# Point defects in crystals that contain bismuth: maximum shift of a host atom, defect formation energy and outward shift of the neighbours

Each row of the table is one of 14 point defects in crystals that contain bismuth. The columns give the maximum shift of a host atom, defect formation energy and outward shift of the neighbours. All entries were obtained with PBE+D3(BJ) in VASP.

```
crystal       crystal structure                                                                                          defect  max. shift of a host atom (Å)  defect formation energy (eV)  mean outward shift of neighbours (Å)
Bi2SbTe3                   P3m1                                               Sb-on-Bi antisite (site 4 of 4), cell of 36 atoms                          0.059                         0.055                                -0.058
BiSbTe3                      Cm                                               Bi-on-Sb antisite (site 3 of 3), cell of 30 atoms                          0.076                        -0.258                                 0.053
Bi2Sb2Te3Se3               C2/m                                               Bi-on-Te antisite (3-fold site), cell of 30 atoms                          0.114                         0.600                                -0.074
BiSb5Te6Se3                  Cm                                               Te-on-Sb antisite (site 2 of 5), cell of 30 atoms                          0.142                         0.903                                 0.022
BiSb3Te4Se2                 R3m                                                      Te vacancy (site 3 of 4), cell of 29 atoms                          0.150                         1.727                                -0.140
Bi4SeS                    P-3m1                                                                     S vacancy, cell of 35 atoms                          0.206                         1.176                                -0.004
MnBi2Te4                   R-3m                                                     Te vacancy (next to 3 Bi), cell of 27 atoms                          0.216                         1.518                                -0.198
Bi6TeSe5                   P3m1                                                      Se vacancy (site 2 of 5), cell of 35 atoms                          0.253                         1.921                                -0.252
Bi4Se3                     R-3m  Bi vacancy (next to 3 Bi and 3 Se), +0.8% biaxial strain in the (0001) plane, cell of 27 atoms                          0.288                         1.583                                -0.149
MnBi2Te2Se2                R-3m                                                             Mn-on-Te antisite, cell of 28 atoms                          0.358                         2.111                                -0.354
Bi3SbTe5S                    Pm                                                      Bi vacancy (site 2 of 3), cell of 29 atoms                          0.368                         1.928                                -0.062
BiSeI                      Pnma                                                              I-on-Se antisite, cell of 24 atoms                          0.369                         0.654                                 0.221
Bi2Sb2Se3S3                 R3m                                                      Se vacancy (site 2 of 3), cell of 29 atoms                          0.381                         1.813                                -0.177
Bi6Te5Se                   P3m1                                                      Bi vacancy (site 6 of 6), cell of 35 atoms                          0.430                         1.586                                -0.419
```

- Sorted by maximum shift of a host atom, the table starts with the Sb-on-Bi antisite in Bi2SbTe3 at 0.059 Å. It ends with the Bi vacancy in Bi6Te5Se at 0.430 Å.
- In most pairs of crystals, the one with the larger maximum shift of a host atom also has the higher defect formation energy.
- The I-on-Se antisite in BiSeI does not fit this pattern when set beside the Te vacancy in BiSb3Te4Se2. Its maximum shift of a host atom is larger, 0.369 Å against 0.150 Å. Its defect formation energy is lower, 0.654 eV against 1.727 eV.
- Compare the Bi vacancy in Bi3SbTe5S with the I-on-Se antisite in BiSeI. Their maximum shifts of a host atom nearly match, 0.368 Å against 0.369 Å. Their defect formation energies, 1.928 eV and 0.654 eV, are clearly apart.
- The mean maximum shift of a host atom is 0.184 Å for the 7 crystals that contain antimony. For the rest it is 0.303 Å.

Defect charge: neutral. Reference for exchanged atoms: the pure elements.